## Calculated density of states near the Fermi level, lattice parameter a and density for crystals of space group Pmmm that contain silver

The values in the following table are the density of states near the Fermi level, lattice parameter a and density of 11 crystals of space group Pmmm that contain silver. I obtained them from PBE calculations carried out in VASP. I did not calculate the mean atomic mass: it follows from the formula alone. With PBE, volumes tend to come out slightly larger than measured ones, which makes the densities slightly too low.

| crystal | DOS within 0.2 eV of the Fermi level (states/eV per atom) | mean atomic mass (u) | a (Å) | density (g/cm³) |
|---|---|---|---|---|
| CoAgW2 | 0.912 | 133.6 | 2.720 | 14.9 |
| NiAgW2 | 1.054 | 133.6 | 2.683 | 14.7 |
| NiCuAgPt | 0.706 | 106.3 | 2.799 | 12.6 |
| Ga2Ni3Ag3 | 0.441 | 79.9 | 3.734 | 9.3 |
| Fe2Co3Ag3 | 0.824 | 76.5 | 3.797 | 9.2 |
| CoCu2Ag | 0.909 | 73.5 | 2.705 | 9.2 |
| Ga2Co3Ag3 | 0.821 | 80.0 | 3.908 | 9.1 |
| Ga2Fe3Ag3 | 0.729 | 78.8 | 3.934 | 8.8 |
| NaAg3H4 | 0.074 | 43.8 | 2.985 | 6.4 |
| Al4NiCu2Ag | 0.237 | 50.2 | 2.962 | 6.0 |
| CaAlAgAs2 | 0.347 | 65.0 | 3.931 | 3.9 |

Where one crystal has a higher density than another, its density of states near the Fermi level is usually higher too. The density of states near the Fermi level of Ga2Ni3Ag3 is lower than that of Ga2Co3Ag3 (0.441 states/eV per atom against 0.821 states/eV per atom), even though Ga2Ni3Ag3 has the higher density (9.3 g/cm³ against 9.1 g/cm³). Compare Ga2Ni3Ag3 and CoCu2Ag: similar density, 9.3 g/cm³ and 9.2 g/cm³, but distinctly different density of states near the Fermi level, 0.441 states/eV per atom and 0.909 states/eV per atom.